# Computed distance to the site's neighbours and change in volume per atom across point defects in crystals that contain arsenic

For this table we calculated the distance to the site's neighbours and change in volume per atom of 19 point defects in crystals that contain arsenic, using PBEsol as implemented in GPAW.

```
crystal       crystal structure                                                                defect  mean distance to neighbours (Å)  change in volume (%)
AlIn6As5P2                   Cm                                                              8.33% Pb                            2.740                 1.660
Al3Ga3Sb4As2                 Cm                                                                25% Sn                            2.624                -0.010
AlBAsN                       Cm                   11.1% Sn, −1.5% biaxial strain in the (10-10) plane                            2.203                 0.761
Li2Mg3As2Se              P4/mmm                                            Bi-doped, cell of 32 atoms                            2.804                 2.796
Al5GaAsP5                    Cm                                                                 20% S                            2.401                -1.123
BAs                 zinc blende                                            Sb-doped, cell of 32 atoms                            2.202                 1.760
Ga5Sb2As3                   R3m                                            Sn-doped, cell of 30 atoms                            2.598                 1.252
Al5GaSb2As4                  Cm                                            Si-doped, cell of 24 atoms                            2.455                -0.289
In4SbAs3                   Amm2                                                              16.7% Sn                            2.748                 2.486
TaNb3AsP3                    C2                                                              8.33% Se                            2.603                 0.610
Al2AsP                      R3m  Ge-doped, +1.2% biaxial strain in the (0001) plane, cell of 28 atoms                            2.456                 0.637
Al3BiSbAs                  P3m1                                            Pb-doped, cell of 24 atoms                            2.861                 2.744
Ga3AlAs4                   Pmm2                                                              16.7% Si                            2.410                -0.003
GaInSbAs                   Pmm2                       25% Zn, −2.4% biaxial strain in the (100) plane                            2.511                -0.695
Al3In2As5                  Imm2                                                                20% Ge                            2.584                 0.694
MgGa2SnAs4                I-42m                                            Tl-doped, cell of 32 atoms                            2.666                 1.653
GaMoAs                     I4mm                                                              11.1% Pb                            3.025                 5.319
AlGa4As5                    I-4                                            Pb-doped, cell of 40 atoms                            2.707                 2.483
AlAgAs2P2                    C2                                            Si-doped, cell of 24 atoms                            2.380                -0.569
```

The largest change in volume per atom in this set belongs to GaMoAs with 11.1% Pb (5.319 %). The smallest belongs to Al5GaAsP5 with 20% S (-1.123 %). On the whole, distance to the site's neighbours and change in volume per atom rise together here: a larger distance to the site's neighbours usually comes with a larger change in volume per atom. One exception is Al3Ga3Sb4As2 with 25% Sn. Its distance to the site's neighbours is larger than that of Sb-doped BAs (2.624 Å against 2.202 Å), yet its change in volume per atom is smaller (-0.010 % against 1.760 %). GaInSbAs with 25% Zn and AlBAsN with 11.1% Sn also go against the tendency: GaInSbAs with 25% Zn has the larger distance to the site's neighbours of the two (2.511 Å against 2.203 Å), yet its change in volume per atom is smaller (-0.695 % against 0.761 %).